The table lists the band gaps of 12 crystals of space group Pm, calculated with vdW-DF-C09 in SIESTA 5.4.2. Geometries come from a prior relaxation with PBE+D3(BJ). The mean atomic mass is not calculated but follows from the formula.

| crystal | band gap (eV) | mean atomic mass (u) |
|---|---|---|
| CdGeI4 | 1.794 | 115.44 |
| SnPb3O4 | 1.524 | 100.54 |
| W2SeS3 | 0.859 | 90.47 |
| WTeS | 0.673 | 114.50 |
| ScBiSb2Te3Se3 | 0.662 | 111.72 |
| LuVAs2Cl2 | 0.568 | 74.44 |
| GeSnSe2S2 | 0.292 | 68.90 |
| LuNbSe6 | 0.000 | 92.71 |
| ZrVSe2S2 | 0.000 | 60.70 |
| VAlTe2Se2 | 0.000 | 81.84 |
| VBiSe2S2 | 0.000 | 80.33 |
| HfSnSe2S2 | 0.000 | 86.54 |

Averaged over the 8 crystals that contain selenium, the band gap is 0.227 eV. Over the others it is 1.140 eV. The mean atomic mass mostly follows the band gap, being higher in crystals whose band gap is larger. The tendency fails for LuVAs2Cl2 compared with LuNbSe6: band gap 0.568 eV against 0.000 eV, yet mean atomic mass 74.44 u against 92.71 u, so its mean atomic mass is lower despite its larger band gap.